Calculations with PBEsol in VASP 6.6.1 provide the maximum zone-centre phonon frequency without LO shift and basal-plane Drude plasma energy of 9 crystals of space group P4/mmm, which are set out in the table below.

\begin{tabular}{lrr}
\hline
crystal & max. phonon at Γ, no LO shift (cm⁻¹) & basal-plane Drude plasma energy (eV) \\
\hline
TiNbRu2 & 298.03 & 5.2 \\
In4NiPd & 186.12 & 7.5 \\
Co2RuSi3 & 445.51 & 5.4 \\
In4NiCu & 195.00 & 7.6 \\
BaPd2P2 & 325.13 & 4.7 \\
MnFe3 & 294.41 & 5.3 \\
MgPt2W & 283.23 & 6.3 \\
InAuSn2 & 127.91 & 8.7 \\
MnPd & 222.22 & 5.5 \\
\hline
\end{tabular}

The highest basal-plane Drude plasma energy in the table is found for InAuSn2, namely 8.7 eV, and the lowest for BaPd2P2, namely 4.7 eV. As a rough tendency, rather than a strict rule, the basal-plane Drude plasma energy is lower for those crystals whose maximum zone-centre phonon frequency without LO shift is higher. Co2RuSi3 runs against this tendency: its maximum zone-centre phonon frequency without LO shift of 445.51 cm⁻¹ is higher than that of TiNbRu2 (298.03 cm⁻¹), yet its basal-plane Drude plasma energy, 5.4 eV, is higher than the 5.2 eV found for TiNbRu2.